Results for sheets that contain sulfur: electron affinity and band gap

Below are 6 sheets that contain sulfur with their electron affinity and band gap, each calculated with revPBE using GPAW 26.7.0. Before these calculations, all structures had been relaxed with PBE+D3(BJ).

| crystal | form | electron affinity (eV) | band gap (eV) |
|---|---|---|---|
| Hf2TiSnS8 | single layer | 5.638 | 0.60 |
| ZrSnS4 | 2 layers | 6.321 | 0.16 |
| ZrHf3S8 | single layer | 5.098 | 1.20 |
| MoS2 | single layer | 4.096 | 1.77 |
| PtSeS | 2 layers | 4.165 | 0.42 |
| ZrSeS | single layer | 5.547 | 0.85 |

Crystals with a larger band gap mostly have a smaller electron affinity, though the trend is not strict. One exception is ZrSeS, with a band gap of 0.85 eV and an electron affinity of 5.547 eV, compared with PtSeS, with a band gap of 0.42 eV and an electron affinity of 4.165 eV. Its band gap is larger, but its electron affinity is larger. The electron affinity spans from 4.096 eV for MoS2 to 6.321 eV for ZrSnS4.